### Young's modulus, effective electron mass and mean nearest-neighbour distance, computed for crystals of space group P2/m

We calculated Young's modulus, effective electron mass and mean nearest-neighbour distance for 13 crystals of space group P2/m with PBEsol, using VASP, and put the results in the table below. Just to be clear, the mean atomic mass comes from the formula, not from the calculations.

\begin{tabular}{lrrrr}
\hline
crystal & Young's modulus (GPa) & electron mass (mₑ) & mean atomic mass (u) & mean nearest-neighbour distance (Å) \\
\hline
NaSbTeSe & 49.79 & 0.1 & 88 & 2.975 \\
NaLaMg4As4 & 82.47 & 0.4 & 56 & 2.722 \\
RbMg4ScAs4 & 82.24 & 0.4 & 53 & 2.686 \\
Na4MgCdCl8 & 32.66 & 0.5 & 37 & 2.617 \\
LuScIn2N4 & 262.95 & 0.2 & 63 & 2.291 \\
MgZn4CdO6 & 169.50 & 0.2 & 41 & 2.137 \\
Sc2AlGa3N6 & 333.44 & 0.2 & 34 & 2.117 \\
NaLi2F3 & 97.89 & 0.7 & 16 & 2.088 \\
Li2GaInO4 & 159.79 & 0.4 & 33 & 2.086 \\
HfGeSn2O8 & 258.50 & 0.2 & 51 & 1.995 \\
ZrSi2GeO8 & 366.39 & 0.7 & 29 & 1.832 \\
Si2GeSnO8 & 366.29 & 0.3 & 31 & 1.824 \\
Si3GeO8 & 458.76 & 0.5 & 24 & 1.792 \\
\hline
\end{tabular}

Of all the crystals listed, Si3GeO8 comes out with the highest Young's modulus, 458.76 GPa, while Na4MgCdCl8 has the lowest, 32.66 GPa. Mean nearest-neighbour distance and Young's modulus mostly pull in opposite directions in this table. One exception is LuScIn2N4 against NaLi2F3: LuScIn2N4 has the larger mean nearest-neighbour distance (2.291 Å versus 2.088 Å), but its Young's modulus is higher, 262.95 GPa versus 97.89 GPa. Compare NaLaMg4As4 with Na4MgCdCl8 as well: NaLaMg4As4 has a larger mean nearest-neighbour distance, 2.722 Å against 2.617 Å, and still its Young's modulus of 82.47 GPa is higher than the 32.66 GPa we get for Na4MgCdCl8. If you split off the 3 crystals that contain silicon, their average Young's modulus is 397.15 GPa, compared with 152.92 GPa for the others.